# Calculated net spin moment per atom and work function of films with (110) faces that contain silicon

We calculated the net spin moment per atom and work function of 6 films with (110) faces that contain silicon with r2SCAN, using the unnamed code, and collected the results in the table below. Relaxation of the structures was done separately, with PBE.

```
crystal,crystal structure,film,net moment per atom (μB),work function (eV)
NiMoSi(110),half-Heusler,9.9 Å,0.386,4.9
Cr2Ni5Mo3Si5(110),–,"10 Å, Cr at the surface",0.678,4.6
MnAlNiSi(110),F-43m,4.0 Å,0.848,4.6
Fe3Si(110),Fm-3m,7.9 Å,1.811,4.7
GdScSi2(110),Amm2,8.4 Å,1.871,3.6
Mn2CoSi(110),F-43m,4.0 Å,2.213,4.2
```

- Of all entries, NiMoSi(110) has the largest work function (4.9 eV) and GdScSi2(110) the smallest work function (3.6 eV).
- Ordering the crystals by rising work function puts them roughly in order of falling net spin moment per atom.
- Compare Fe3Si(110) and Cr2Ni5Mo3Si5(110). The work function is 4.7 eV for Fe3Si(110) and 4.6 eV for Cr2Ni5Mo3Si5(110), so Fe3Si(110) has the larger work function. Still, its net spin moment per atom of 1.811 μB is larger than the 0.678 μB of Cr2Ni5Mo3Si5(110).
- The 3 crystals that contain nickel have a mean work function of 4.7 eV, the rest one of 4.2 eV.